# Computed maximum zone-centre phonon frequency without LO shift and bulk modulus for crystals of space group P2/m

For 10 crystals of space group P2/m, the maximum zone-centre phonon frequency without LO shift and bulk modulus were calculated with MACE-MPA-0, using MACE, and are collected in the table.

```
crystal     max. phonon at Γ, no LO shift (cm⁻¹)  bulk modulus (GPa)
TiTa3O8                                   632.72              216.47
TiNb3O8                                   553.28              217.10
Co5Si3Ge2                                 393.93              201.73
TiNbNi2Si4                                385.21              166.69
TiTaNi2Si4                                381.80              162.73
Ti3Nb2Ru5                                 296.85              215.00
Ni5Pd3                                    261.55              184.26
Pb6SeS5                                   259.70               48.72
MnFe4Pd5                                  223.72              160.12
MgSnPb2Te4                                159.03               38.56
```

Where the maximum zone-centre phonon frequency without LO shift is higher, the bulk modulus is usually higher too. One exception is given by TiNbNi2Si4 and Ti3Nb2Ru5, with values of maximum zone-centre phonon frequency without LO shift of 385.21 cm⁻¹ and 296.85 cm⁻¹ and values of bulk modulus of 166.69 GPa and 215.00 GPa. Here the crystal with the higher maximum zone-centre phonon frequency without LO shift, TiNbNi2Si4, has the lower bulk modulus. TiTa3O8 shows the highest maximum zone-centre phonon frequency without LO shift of the table and MgSnPb2Te4 the lowest.